Point defects in crystals that contain silver: calculated maximum atomic spin moment, distance to the site's neighbours and substitution energy

This table collects calculated maximum atomic spin moment, distance to the site's neighbours and substitution energy for 6 point defects in crystals that contain silver, obtained with r2SCAN in VASP.

| crystal | crystal structure | defect | max. spin moment of an atom (μB) | mean distance to neighbours (Å) | substitution energy (eV) |
|---|---|---|---|---|---|
| CsKScAgCl6 | F-43m | Mg-doped, cell of 40 atoms | 0.3 | 2.54 | −1.273 |
| AlAgO2 | R-3m | Mg-doped, cell of 28 atoms | 0.1 | 2.04 | 2.640 |
| InAgS2 | I-42d | Pt-doped, cell of 32 atoms | 0.5 | 2.40 | 1.581 |
| AgBC4N4 | P-43m | Se-doped, cell of 40 atoms | 0.4 | 1.69 | 2.885 |
| AlAgS2 | I-42d | Ti-doped, cell of 32 atoms | 0.9 | 2.35 | 0.121 |
| CrAgSe2 | R3m | Rb-doped, cell of 28 atoms | 3.2 | 3.04 | −1.165 |

Most crystals with a higher substitution energy show a smaller distance to the site's neighbours, although the pattern is not strict. Compare Pt-doped InAgS2 and Ti-doped AlAgS2: the substitution energy is 1.581 eV for Pt-doped InAgS2 and 0.121 eV for Ti-doped AlAgS2, yet the distance to the site's neighbours of Pt-doped InAgS2, 2.40 Å, is larger than that of Ti-doped AlAgS2, 2.35 Å. The distance to the site's neighbours ranges from 1.69 Å for Se-doped AgBC4N4 to 3.04 Å for Rb-doped CrAgSe2.